**Table of computed mean nearest-neighbour distance and ionisation energy for films with (11-20) faces that contain antimony**

This table gives calculated values of the mean nearest-neighbour distance and ionisation energy for 13 films with (11-20) faces that contain antimony. The calculations used r2SCAN and were carried out in the unnamed code.

| crystal | crystal structure | film | mean nearest-neighbour distance (Å) | ionisation energy (eV) |
|---|---|---|---|---|
| BaSb2O6(11-20) | P-31m | 5.4 Å | 1.98 | 6.46 |
| Ga4SbAsP2(11-20) | R3m | 6.1 Å | 2.39 | 5.28 |
| InB3Sb2P2(11-20) | R3m | 3.7 Å | 2.07 | 5.17 |
| In5Sb2P3(11-20) | R3m | 6.5 Å | 2.63 | 5.16 |
| Ga2BSbAs2(11-20) | P3m1 | 5.8 Å | 2.27 | 5.15 |
| InCdSbS(11-20) | R3m | 11.0 Å | 2.59 | 5.14 |
| AlGa2In2Sb5(11-20) | R3m | 4.5 Å | 2.66 | 5.11 |
| Al4GaSb5(11-20) | R3m | 6.5 Å | 2.66 | 5.09 |
| AlInSbN(11-20) | P3m1 | 5.8 Å | 2.09 | 4.88 |
| AlGa2InSb4(11-20) | R3m | 8.8 Å | 2.67 | 4.86 |
| Al3InSb3As(11-20) | R3m | 8.7 Å | 2.58 | 4.84 |
| Sb(11-20) | R-3m | 6.6 Å | 2.77 | 4.83 |
| Ga2BiSb(11-20) | R3m | 6.7 Å | 2.68 | 4.50 |

The mean nearest-neighbour distance and the ionisation energy vary largely in opposite directions: a larger mean nearest-neighbour distance usually coincides with a lower ionisation energy. In5Sb2P3(11-20) and AlInSbN(11-20) do not follow the tendency. The mean nearest-neighbour distance is 2.63 Å for In5Sb2P3(11-20) and 2.09 Å for AlInSbN(11-20), so larger for In5Sb2P3(11-20), while the ionisation energy of In5Sb2P3(11-20) (5.16 eV) is higher than that of AlInSbN(11-20) (4.88 eV). Of all the entries, BaSb2O6(11-20) shows the highest ionisation energy (6.46 eV), while Ga2BiSb(11-20) shows the lowest ionisation energy (4.50 eV).